# Table of band gaps for crystals that contain arsenic

We calculated the band gaps of 15 crystals that contain arsenic with PBE0. The calculations were run in VASP. The results are in the table. Before these calculations, the structures had been relaxed with a different method, r2SCAN. We did not calculate the mean atomic mass. It comes directly from the formula of each crystal.

| crystal | mean atomic mass (u) | band gap (eV) |
|---|---|---|
| In6As5N (P31m) | 89.79 | 0.63 |
| InAs (Pa-3) | 94.87 | 0.67 |
| In3SbAs2 (I-4m2) | 102.68 | 0.70 |
| GaInAs2 (R3m) | 83.60 | 1.09 |
| GaIn2As3 (I-4m2) | 87.35 | 1.13 |
| AlGaBiAs (I2_12_12_1) | 95.15 | 1.16 |
| Ga2SbAs (P-4m2) | 84.03 | 1.31 |
| GaInAs2 (Aem2) | 83.60 | 1.46 |
| MgGeAs2 (I-42d) | 61.69 | 2.17 |
| Al5Ga3In4As6P6 (P1) | 59.95 | 2.20 |
| Al6As3P2N (P31m) | 38.55 | 2.27 |
| Ga2AsP (P-4m2) | 61.34 | 2.60 |
| Ga2AsP (Pmn2_1) | 61.34 | 2.62 |
| AlAs (zinc blende) | 50.95 | 2.80 |
| Al4AsP3 (I-42m) | 34.47 | 2.81 |

The largest band gap belongs to Al4AsP3, with 2.81 eV. The smallest band gap belongs to In6As5N, with 0.63 eV. In most cases, a larger band gap goes with a lower mean atomic mass. There may be exceptions. An exception is In3SbAs2. Its band gap is larger than that of In6As5N, at 0.70 eV against 0.63 eV. Its mean atomic mass is higher, though, at 102.68 u against 89.79 u. Of the crystals in the table, 5 contain phosphorus. On average, their band gap is 2.50 eV. For the remaining ones it is 1.31 eV.